In the following table, 13 crystals that contain lead are compared by their maximum zone-centre phonon frequency without LO shift and band gap, each value calculated with PBEsol in VASP.

| crystal | max. phonon at Γ, no LO shift (cm⁻¹) | band gap (eV) |
|---|---|---|
| Ba2SrPbO (P4/mmm) | 203 | 0.000 |
| CdPb3Te3Se (Pmmm) | 126 | 0.000 |
| GePb2C (P3m1) | 437 | 0.000 |
| PtPb (P6/mmm) | 157 | 0.000 |
| PbSb (P4/mmm) | 92 | 0.000 |
| HgPbTe2 (P3m1) | 134 | 0.301 |
| Pb2TeSe (P3m1) | 121 | 0.845 |
| BaSn2PbO6 (I4mm) | 751 | 0.949 |
| Si2PbC3 (I-4m2) | 747 | 1.039 |
| Cs2PbO3 (Cmc2_1) | 566 | 1.577 |
| MgPbO2 (P4/nmm) | 644 | 1.773 |
| TiSnPb2O6 (Amm2) | 770 | 2.203 |
| Ca3PbO4 (C2/m) | 450 | 2.567 |

In most cases, a crystal with a higher maximum zone-centre phonon frequency without LO shift also has a larger band gap. Compared with Pb2TeSe, Ba2SrPbO has the higher maximum zone-centre phonon frequency without LO shift (203 cm⁻¹ against 121 cm⁻¹). Even so, its band gap is smaller: 0.000 eV against 0.845 eV. At one end of the range lies TiSnPb2O6, with a maximum zone-centre phonon frequency without LO shift of 770 cm⁻¹. At the other lies PbSb, with 92 cm⁻¹.

It is common for PBEsol to give band gaps smaller than those measured.